# Calculated density of states near the Fermi level and surface energy for films with (10-10) faces

This table covers 8 films with (10-10) faces. Their density of states near the Fermi level and surface energy come from PBEsol calculations run in Quantum ESPRESSO 7.5.

| crystal | crystal structure | film | DOS within 0.2 eV of the Fermi level (states/eV per atom) | surface energy (J/m²) |
|---|---|---|---|---|
| YMg2(10-10) | P6_3/mmc | 5.2 Å | 1.345 | 1.0 |
| ZrRuAs(10-10) | P-62m | 11.3 Å | 0.729 | 2.3 |
| NiAg(10-10) | R-3m | 4.7 Å | 1.374 | 1.5 |
| Sc2In(10-10) | P6_3/mmc | 17.3 Å | 1.129 | 1.4 |
| ZrOs2(10-10) | P6_3/mmc | 4.5 Å | 1.244 | 3.0 |
| Si2C(10-10) | P-3m1 | 5.5 Å | 0.321 | 1.5 |
| InNi(10-10) | P6/mmm | 12.0 Å | 0.631 | 1.3 |
| HfTiC2(10-10) | R-3m | 4.6 Å | 0.796 | 4.3 |

The surface energy ranges from 1.0 J/m² for YMg2(10-10) to 4.3 J/m² for HfTiC2(10-10). Sorting by the surface energy leaves the density of states near the Fermi level without a clear pattern.